**Crystals of space group R-3m: net spin moment per atom and volume per atom**

For 13 crystals of space group R-3m, net spin moment per atom and volume per atom were calculated with PBEsol, using VASP 6.6.1. The results are collected below.

```
crystal	net moment per atom (μB)	volume per atom (Å³)
MnFe6Co	2.0	10.85
ScMn3S4	0.0	16.27
Li4Fe3CoSe8	0.2	16.41
Fe3Mo3Sn2	0.6	14.61
Ni2PdPt	0.5	12.87
MnSe	0.0	18.58
Co3Pd2	1.2	12.30
ErTlSe2	0.7	27.33
Mn2GaCo4Sn	1.1	12.01
Ti4FeCoIr2	0.3	13.76
CuCrO2	0.8	10.76
Al3Co2	0.2	12.75
Ti2MnNi3O8	0.8	10.33
```

Volume per atom and net spin moment per atom mostly change in opposite directions, with larger volumes per atom going along with smaller net spin moments per atom. ErTlSe2 and Al3Co2 go against this. ErTlSe2 has the larger volume per atom (27.33 Å³ against 12.75 Å³), yet its net spin moment per atom, 0.7 μB, is larger than that of Al3Co2, 0.2 μB. Similar volume per atom does not mean similar net spin moment per atom: MnFe6Co and CuCrO2 have volumes per atom of 10.85 Å³ and 10.76 Å³, yet net spin moments per atom of 2.0 μB and 0.8 μB.